### Crystals of the Cu3Au type, calculated density and lattice parameter a

Listed below are 6 crystals of the Cu3Au type with their density and lattice parameter a, as computed with rVV10 in VASP. The mean atomic mass given in the table derives from the formula alone.

```
crystal  density (g/cm³)  mean atomic mass (u)  a (Å)
Mn3Pt               12.1                    90   3.67
Cu3Pt               12.0                    96   3.76
Fe3Pt               11.3                    91   3.76
NbRu3               10.9                    99   3.93
InAg3                9.4                   110   4.27
La3In                6.6                   133   5.11
```

In general, the lattice parameter a is smaller where the density is higher. Among the crystals, the 3 that contain platinum average 11.8 g/cm³ in density, against 9.0 g/cm³ for the remainder.